### Results for films with (11-20) faces: electron affinity and minimum direct gap

For 10 films with (11-20) faces, the electron affinity and minimum direct gap were calculated with PBE+D3(BJ) in CP2K. The values are collected in the following table. The structures were taken from an earlier relaxation with PBEsol.

```
crystal           crystal structure   film  electron affinity (eV)  minimum direct gap (eV)
AlBN2(11-20)                   P3m1  4.3 Å                    3.08                     1.94
GaIn2As3(11-20)                P3m1  4.2 Å                    3.44                     1.78
In2SbP(11-20)                   R3m  4.4 Å                    3.57                     1.66
MgZnO2(11-20)                   R3m  6.5 Å                    3.60                     2.15
In2AsN(11-20)                  P3m1  3.9 Å                    3.69                     1.39
CuCl(11-20)                wurtzite  7.5 Å                    3.91                     1.36
GaInSbP(11-20)                  R3m  8.4 Å                    3.92                     0.97
GaCuO2(11-20)              P6_3/mmc  7.4 Å                    4.08                     0.57
InCuSe2(11-20)                 P3m1  8.1 Å                    4.41                     0.67
Ga2InAs2P(11-20)               P3m1  6.1 Å                    4.70                     0.68
```

Among these crystals, MgZnO2(11-20) has the largest minimum direct gap, at 2.15 eV, and GaCuO2(11-20) the smallest, at 0.57 eV. A crystal with a larger electron affinity usually has a smaller minimum direct gap, with some exceptions. One counterexample is MgZnO2(11-20), whose electron affinity of 3.60 eV is larger than that of GaIn2As3(11-20) (3.44 eV). Its minimum direct gap of 2.15 eV is nevertheless larger than the 1.78 eV found for GaIn2As3(11-20).